Calculations with LDA, run in ABINIT, provide the minimum direct gaps of the 16 crystals that contain sulfur in the table below. We use crystal structures that PBEsol relaxed beforehand. The formula alone fixes the mean atomic mass, so this column does not depend on the calculations.

\begin{tabular}{lrrr}
\hline
crystal & structure & mean atomic mass (u) & minimum direct gap (eV) \\
\hline
BaSO4 & F-43m & 38.90 & 4.326 \\
Li2S & antifluorite & 15.31 & 4.069 \\
Li6HS2Br & C2 & 18.67 & 3.645 \\
Li6HS2I & C2 & 23.37 & 3.575 \\
Na3TaS4 & P-43m & 47.27 & 3.278 \\
LiZnPS4 & I-4 & 33.08 & 2.922 \\
Mg3Se2S & P3m1 & 43.82 & 2.440 \\
Cs2S & Pnma & 99.29 & 2.077 \\
Rb2S & Pnma & 67.67 & 1.847 \\
Zn2SeS & R3m & 60.45 & 1.295 \\
Cs2S3 & Cmc2\_1 & 72.40 & 1.265 \\
BaS3 & P-42\_1m & 58.38 & 1.260 \\
Zn4Se3S & P-4m2 & 66.31 & 1.246 \\
HfS2 & P2\_1/c & 80.87 & 1.068 \\
NaBiS2 & I4\_1/amd & 74.02 & 0.885 \\
Cd2SeS & R3m & 83.96 & 0.451 \\
\hline
\end{tabular}

The minimum direct gap ranges from 0.451 eV for Cd2SeS to 4.326 eV for BaSO4. When we move to crystals whose minimum direct gap is larger, the mean atomic mass mostly becomes lower.

Compare Cs2S with Zn4Se3S: the minimum direct gap is 2.077 eV for Cs2S and 1.246 eV for Zn4Se3S, while the mean atomic mass is 99.29 u and 66.31 u. So the crystal with the larger minimum direct gap here has the higher mean atomic mass. Rb2S and BaS3 also break the tendency: Rb2S has the larger minimum direct gap, 1.847 eV against 1.260 eV, but its mean atomic mass of 67.67 u is higher than the 58.38 u of BaS3. Crystals that contain lithium, 4 in this table, reach a mean minimum direct gap of 3.553 eV, while the others average 1.786 eV.